## The band gaps of crystals of three elements from calculation

The following table gives 9 crystals of three elements together with their band gaps, as obtained from QSGW calculations run in VASP 6.6.1. Before these calculations, the structures had been relaxed with another method, HSE06. The mean atomic mass in the table is not a calculated result. It follows directly from the chemical formula.

```
crystal,band gap (eV),mean atomic mass (u)
CdSnO3 (R-3),3.72,55.82
CdSiO3 (R-3),5.46,37.70
PbTiO3 (P4mm),4.29,60.61
InAgO2 (R-3m),2.62,63.67
HfCdO3 (R-3),5.48,67.78
MgSiAs2 (I-42d),1.98,50.56
Mg5TeSe4 (I4/m),3.04,56.50
HfSiO4 (F-43m),8.84,45.10
CuScO2 (R-3m),4.84,35.12
```

If you compare the band gap with the mean atomic mass crystal by crystal, no clear trend appears. The band gap is largest for HfSiO4 (8.84 eV) and smallest for MgSiAs2 (1.98 eV).